### Calculated density, formation energy and mean nearest-neighbour distance for crystals of four elements

The following table covers 9 crystals of four elements and gives their density, formation energy and mean nearest-neighbour distance as calculated with MACE-MPA-0 in MACE 0.3.16.

| crystal | structure | density (g/cm³) | formation energy (eV/atom) | mean nearest-neighbour distance (Å) |
|---|---|---|---|---|
| TiSiSn2O8 | P3m1 | 2.438 | -2.2058 | 1.75 |
| GaInC3N6 | R3c | 3.512 | -0.0678 | 1.39 |
| Y4ScInN6 | P-6m2 | 5.074 | -1.3521 | 2.29 |
| Y2TiAlO6 | P4/mmm | 5.219 | -3.2216 | 2.03 |
| CoNiRu2Si8 | C2/m | 5.357 | -0.3770 | 2.33 |
| Li4InAg2Bi | R3m | 6.173 | -0.3333 | 2.85 |
| La2MoSbSe2 | P-4m2 | 6.777 | -1.0194 | 2.95 |
| La2CoNiTe6 | R-3 | 7.286 | -0.7904 | 2.79 |
| TiNbPb2O6 | P4/mmm | 8.136 | -2.2648 | 2.16 |

GaInC3N6 tops the table in formation energy with -0.0678 eV/atom. Y2TiAlO6 sits at the bottom with -3.2216 eV/atom. In this set the formation energy does not follow the mean nearest-neighbour distance in any clear way. The 3 crystals that contain oxygen have a mean formation energy of -2.5641 eV/atom, the others -0.6567 eV/atom.